Computed minimum direct gaps for crystals that contain germanium

Using SIESTA, PBE+D3 calculations were carried out for 9 crystals that contain germanium. The table holds their calculated minimum direct gaps. Structure relaxation had been done earlier with PBEsol. Mean atomic masses were taken from the chemical formulas, not from the calculations.

<table>
<tr><th>crystal</th><th>mean atomic mass (u)</th><th>minimum direct gap (eV)</th></tr>
<tr><td>Ge2N2O (Cmc2_1)</td><td>37.85</td><td>2.84</td></tr>
<tr><td>Si2GeN4 (P2_1/m)</td><td>26.40</td><td>3.87</td></tr>
<tr><td>MgGeN2 (P3m1)</td><td>31.24</td><td>0.19</td></tr>
<tr><td>Cs4GeSnBr12 (R-3m)</td><td>93.43</td><td>1.02</td></tr>
<tr><td>Ge3N4 (P31c)</td><td>39.13</td><td>2.36</td></tr>
<tr><td>SiGe2SnO8 (Immm)</td><td>35.00</td><td>1.76</td></tr>
<tr><td>Mg2SiGeN4 (P2_1)</td><td>25.67</td><td>3.68</td></tr>
<tr><td>Li2ZnGeO4 (C2/m)</td><td>26.99</td><td>2.90</td></tr>
<tr><td>Si2GeN4 (Pm)</td><td>26.40</td><td>3.93</td></tr>
</table>

The minimum direct gap mostly fell as the mean atomic mass rose across the table. Ge3N4 and MgGeN2 went against this tendency. Ge3N4 had the higher mean atomic mass (39.13 u against 31.24 u), yet its minimum direct gap (2.36 eV) was larger than that of MgGeN2 (0.19 eV). Averaged over the 4 crystals that contain silicon, the minimum direct gap was 3.31 eV, against 1.86 eV for the rest.